# Crystals that contain oxygen, formation energy and density

I calculated the formation energy and density of 13 crystals that contain oxygen with optB88-vdW, using SIESTA, and collected the results in the table below. The mean atomic mass is not a result of the calculations. It follows directly from each formula.

```
crystal           structure  formation energy (eV/atom)  mean atomic mass (u)  density (g/cm³)
KLaHf2O6               Pmm2                     -3.7384                  63.1             7.48
ZrHfTi2O8               P-1                     -3.6104                  41.1             5.83
Ba2TiSnO6              P4mm                     -3.0388                  53.7             6.35
TiZnO3                  R3c                     -2.7491                  32.2             5.08
SrSnO3     cubic perovskite                     -2.5284                  50.9             6.02
LaTaN2O                Fmmm                     -2.3769                  72.8             9.05
TiMoPb2O6             Fm-3m                     -2.3341                  65.4             8.52
AlGaIn2O6                Cm                     -2.1898                  42.2             5.75
TcWO6                P4/mmm                     -1.9903                  47.1             5.70
SnSiO4                P-3m1                     -1.7023                  35.1             2.55
NaBiO3                  R-3                     -1.2717                  56.0             6.14
PbSeO3               P2_1/m                     -1.0116                  66.8             6.72
Ni2SCl2O               Pmm2                     -0.8085                  39.4             3.98
```

The density ranges from 2.55 g/cm³ for SnSiO4 up to 9.05 g/cm³ for LaTaN2O. On the whole, a higher mean atomic mass goes with a higher density in this table. Compare TcWO6 with ZrHfTi2O8. With 47.1 u against 41.1 u, TcWO6 has a higher mean atomic mass, yet its density of 5.70 g/cm³ is lower than the 5.83 g/cm³ of ZrHfTi2O8.